For 6 crystals of three elements, the density, mean nearest-neighbour distance and maximum atomic spin moment were calculated with r2SCAN, using VASP 6.6.1. The table collects the results.

| crystal | structure | density (g/cm³) | mean nearest-neighbour distance (Å) | max. spin moment of an atom (μB) |
|---|---|---|---|---|
| Fe3SO6 | R3 | 4.110 | 1.7543 | 3.83 |
| Fe2PO5 | I4_1/amd | 4.152 | 1.7256 | 3.90 |
| LiCrO2 | C2/m | 4.335 | 2.0233 | 2.80 |
| Al2CoO4 | spinel | 4.440 | 1.9184 | 2.65 |
| Co2NiO4 | spinel | 6.198 | 1.9095 | 1.55 |
| Fe3Co2Ni | P4/mmm | 8.346 | 2.4503 | 3.05 |

There is a tendency for the mean nearest-neighbour distance to be larger in crystals whose density is higher. The tendency does not hold for Co2NiO4 and LiCrO2. The density of Co2NiO4 is higher (6.198 g/cm³ against 4.335 g/cm³), but its mean nearest-neighbour distance is smaller (1.9095 Å against 2.0233 Å). The largest mean nearest-neighbour distance belongs to Fe3Co2Ni (2.4503 Å), the smallest mean nearest-neighbour distance to Fe2PO5 (1.7256 Å).